For 8 crystals of space group P4/mmm that contain fluorine, the table gives the band gap and effective electron mass obtained from mBJ calculations in VASP. Structures used here come from an earlier relaxation with PBEsol. The column of mean atomic mass needs no calculation, since it follows from the formula.

| crystal | band gap (eV) | mean atomic mass (u) | electron mass (mₑ) |
|---|---|---|---|
| CsKF2 | 8.3 | 52.5 | 0.75 |
| Al2GaF9 | 8.9 | 24.6 | 0.77 |
| CsAgF2 | 4.1 | 69.7 | 0.62 |
| CsTlF2 | 4.4 | 93.8 | 0.50 |
| CsRbF2 | 8.2 | 64.1 | 0.73 |
| InHF2 | 4.9 | 38.5 | 0.47 |
| Al2InF9 | 8.3 | 28.3 | 0.77 |
| K2ZnCdF6 | 6.5 | 37.0 | 0.59 |

The largest band gap in the table belongs to Al2GaF9 (8.9 eV), the smallest to CsAgF2 (4.1 eV). Taken over the whole table, a larger effective electron mass is mostly found together with a larger band gap. With a band gap of 4.9 eV, InHF2 exceeds CsAgF2 (4.1 eV) in this respect, yet the effective electron mass of InHF2, 0.47 mₑ, is smaller than that of CsAgF2, 0.62 mₑ.